# A table of crystals that contain silicon and their Young's modulus and volume per atom

Here are 11 crystals that contain silicon with their Young's modulus and volume per atom. None of these numbers were measured. They come from GFN1-xTB calculations run in tblite.

```
crystal	Young's modulus (GPa)	volume per atom (Å³)
SiGeSn2 (Imm2)	59	27.797
SiGe7Sn2 (Imm2)	82	25.399
Si3Ge5Sn2 (C2)	87	24.703
Si5Ge3Sn2 (Cm)	91	24.203
SiGe9 (Imm2)	88	24.115
Si4Ge5Sn (I-4m2)	87	23.977
Si5Ge3 (P-43m)	105	22.837
Si2Ge (P-3m1)	106	22.700
SiGe5C2 (P-42m)	119	18.099
Si4SnC5 (Imm2)	301	11.608
Si5SnC6 (C2)	305	11.539
```

The volume per atom and the Young's modulus tend to move in opposite directions. Where the volume per atom is larger, the Young's modulus is usually lower. Si5Ge3Sn2 and Si4Ge5Sn go against the trend. The volume per atom is 24.203 Å³ for Si5Ge3Sn2 and 23.977 Å³ for Si4Ge5Sn. But the Young's modulus is 91 GPa for Si5Ge3Sn2 and 87 GPa for Si4Ge5Sn, so it is higher for Si5Ge3Sn2.